Here we turn to 7 crystals of space group P6_3/mmc. Their densities of states near the Fermi level, as calculated with r2SCAN in VASP 6.6.1, are listed in the table that follows. The crystal structures used here had been relaxed beforehand with PBE. Unlike the other columns, the mean atomic mass is not calculated but simply read off from the formula.

| crystal | DOS within 0.2 eV of the Fermi level (states/eV per atom) | mean atomic mass (u) |
|---|---|---|
| MnPtGe | 0.437 | 107.5 |
| NaCuAs | 0.634 | 53.8 |
| Co2Si | 0.780 | 48.7 |
| Mn3Ga | 0.895 | 58.6 |
| Co2Ge | 0.944 | 63.5 |
| Mn3Ir | 1.079 | 89.3 |
| V3Sn | 1.142 | 67.9 |

Within this set of crystals, the mean atomic mass and the density of states near the Fermi level vary without any clear connection between them. In the table, V3Sn has the highest density of states near the Fermi level and MnPtGe the lowest, with values of 1.142 states/eV per atom and 0.437 states/eV per atom respectively.